For 6 crystals of space group P-4m2 that contain germanium, we calculated the elastic constant C12 and maximum zone-centre phonon frequency without LO shift with PET-OMAD-S, running UPET. Here is what came out.

| crystal | C12 (GPa) | max. phonon at Γ, no LO shift (cm⁻¹) |
|---|---|---|
| TaSi5Ge6 | 36.98 | 399 |
| GePbC2 | 36.67 | 639 |
| Si5Ge6Sn | 30.62 | 393 |
| Si7Ge8Sn | 29.69 | 396 |
| Ge6SnPb5 | 26.63 | 206 |
| GeSnPb2 | 22.43 | 174 |

As a rough rule here, the higher the maximum zone-centre phonon frequency without LO shift, the higher the elastic constant C12. Compare GePbC2 with TaSi5Ge6. The maximum zone-centre phonon frequency without LO shift is higher for GePbC2 (639 cm⁻¹ against 399 cm⁻¹), but the elastic constant C12 of GePbC2 is lower (36.67 GPa against 36.98 GPa). The maximum zone-centre phonon frequency without LO shift is highest for GePbC2 and lowest for GeSnPb2, with values of 639 cm⁻¹ and 174 cm⁻¹.